The table below lists the density of states near the Fermi level and net spin moment per atom of 15 crystals of four elements, all calculated with r2SCAN in VASP. The crystal structures had been relaxed beforehand with a different method, PBE.

| crystal | DOS within 0.2 eV of the Fermi level (states/eV per atom) | net moment per atom (μB) |
|---|---|---|
| TiTaPb2O6 (P4/mmm) | 0.3 | 0.080 |
| La2MgCrO6 (R-3) | 0.5 | 0.200 |
| NaLaVO4 (I4mm) | 0.5 | 0.143 |
| VInSnC (P3m1) | 0.5 | 0.439 |
| Al2CoCuRu2 (Cmmm) | 0.7 | 0.335 |
| Sr2IrS2O2 (Imm2) | 0.3 | 0.137 |
| Mn3Al3IrSn (P-6m2) | 0.7 | 1.240 |
| CrCuWS4 (P2/m) | 0.3 | 0.210 |
| Mn4AlInC2 (P-6m2) | 0.4 | 1.224 |
| Mn2Fe3Ni4Pd (P4mm) | 0.6 | 1.982 |
| Ti2W2C3N (Fmm2) | 0.5 | 0.191 |
| VSi4SnC4 (P3m1) | 0.3 | 0.295 |
| Al3CoNiIr (P4mm) | 0.3 | 0.134 |
| Ca2NbRuO6 (I4/m) | 0.3 | 0.100 |
| Ba2TaRuO6 (P4/mmm) | 0.2 | 0.111 |

For the net spin moment per atom, the extremes are Mn2Fe3Ni4Pd (1.982 μB) and TiTaPb2O6 (0.080 μB), the former being the largest and the latter the smallest. As a general trend, a crystal with a larger net spin moment per atom tends to have a higher density of states near the Fermi level too. One case running against this is VSi4SnC4, whose net spin moment per atom (0.295 μB) exceeds that of NaLaVO4 (0.143 μB) while its density of states near the Fermi level (0.3 states/eV per atom) is lower than that of NaLaVO4 (0.5 states/eV per atom). Of the crystals in the table, 3 contain manganese. Their net spin moment per atom averages 1.482 μB, against 0.198 μB for the others. Compare Mn3Al3IrSn and Mn4AlInC2: their net spin moments per atom are almost equal, at 1.240 μB and 1.224 μB, whereas their densities of states near the Fermi level differ markedly, at 0.7 states/eV per atom and 0.4 states/eV per atom.

Bear in mind that such calculations say nothing about whether each of these crystals can be made. Some are known only on paper.